# Maximum atomic spin moment and maximum gap near the Fermi level for a set of point defects in crystals that contain aluminium

For 9 point defects in crystals that contain aluminium, the table gives maximum atomic spin moment and maximum gap near the Fermi level. The values come from LDA calculations that I run in SIESTA 5.4.2. The structures come from an earlier relaxation with PBEsol, not with the method used here.

```
crystal     crystal structure                                      defect  max. spin moment of an atom (μB)  max. gap near the Fermi level (eV)
AlFeBi2O6                  R3                  Ge-doped, cell of 40 atoms                             3.838                               0.603
Al6GaN7                   R3m                                    16.7% Hg                             0.736                               0.484
TaAlO4                   C2/m                   P-doped, cell of 36 atoms                             0.661                               1.268
Al3InN4                 P-43m                In vacancy, cell of 31 atoms                             0.624                               1.946
Al3GaIn2N6                 Cm  Al vacancy (site 2 of 3), cell of 35 atoms                             0.617                               1.212
Al2O3                    C2/m  Al vacancy (6-fold site), cell of 29 atoms                             0.514                               4.686
TaNbAl2O8                  Cm  Al vacancy (site 1 of 2), cell of 35 atoms                             0.490                               3.266
Rb2KAlF6                Fm-3m                  Hg-doped, cell of 40 atoms                             0.481                               3.441
Al3GaB2N6                  Cm   N vacancy (site 6 of 6), cell of 35 atoms                             0.306                               2.458
```

- I see a tendency for the maximum gap near the Fermi level to be smaller in crystals whose maximum atomic spin moment is larger.
- The Al vacancy in Al2O3 and the N vacancy in Al3GaB2N6 go against this: the Al vacancy in Al2O3 has the larger maximum atomic spin moment (0.514 μB against 0.306 μB), yet its maximum gap near the Fermi level is larger, 4.686 eV against 2.458 eV.
- The Al vacancy in Al2O3 has the largest maximum gap near the Fermi level in the table, 4.686 eV, and Al6GaN7 with 16.7% Hg the smallest, 0.484 eV.